**Crystals that contain strontium: band gap, density and volume per atom**

For 12 crystals that contain strontium, band gap, density and volume per atom were calculated with PBEsol using VASP. The results are tabulated below.

```json
[
  {"crystal": "SrPb (P4/mmm)", "band gap (eV)": 0.00, "density (g/cm³)": 7.5, "volume per atom (Å³)": 32.615},
  {"crystal": "BaSr2Ti3O9 (Cmmm)", "band gap (eV)": 1.77, "density (g/cm³)": 5.5, "volume per atom (Å³)": 12.101},
  {"crystal": "SrAgSCl (P4/nmm)", "band gap (eV)": 1.25, "density (g/cm³)": 5.0, "volume per atom (Å³)": 22.006},
  {"crystal": "Cs5Sr2Sb3 (I4/mmm)", "band gap (eV)": 0.38, "density (g/cm³)": 4.3, "volume per atom (Å³)": 46.759},
  {"crystal": "Sr2CuS3 (Immm)", "band gap (eV)": 0.00, "density (g/cm³)": 4.1, "volume per atom (Å³)": 22.849},
  {"crystal": "SrC2 (P-1)", "band gap (eV)": 1.63, "density (g/cm³)": 3.3, "volume per atom (Å³)": 18.611},
  {"crystal": "SrCaAsH (Pmmm)", "band gap (eV)": 0.00, "density (g/cm³)": 3.6, "volume per atom (Å³)": 23.518},
  {"crystal": "SrPbO3 (Imma)", "band gap (eV)": 0.50, "density (g/cm³)": 7.7, "volume per atom (Å³)": 14.841},
  {"crystal": "Sr2ZrPbO6 (I4/m)", "band gap (eV)": 2.35, "density (g/cm³)": 6.7, "volume per atom (Å³)": 14.188},
  {"crystal": "SrLi3 (Cu3Au type)", "band gap (eV)": 0.00, "density (g/cm³)": 1.5, "volume per atom (Å³)": 30.722},
  {"crystal": "SrPbS2 (R-3m)", "band gap (eV)": 1.65, "density (g/cm³)": 5.7, "volume per atom (Å³)": 26.368},
  {"crystal": "Sr4BiSb (I4mm)", "band gap (eV)": 0.00, "density (g/cm³)": 5.1, "volume per atom (Å³)": 37.092}
]
```

Of the crystals listed, 3 contain oxygen. Their mean band gap is 1.54 eV, compared with 0.55 eV for the others. In most cases, the band gap decreases as the volume per atom increases. Against this tendency, Cs5Sr2Sb3 has a larger volume per atom than Sr2CuS3 (46.759 Å³ against 22.849 Å³) and still a larger band gap (0.38 eV against 0.00 eV).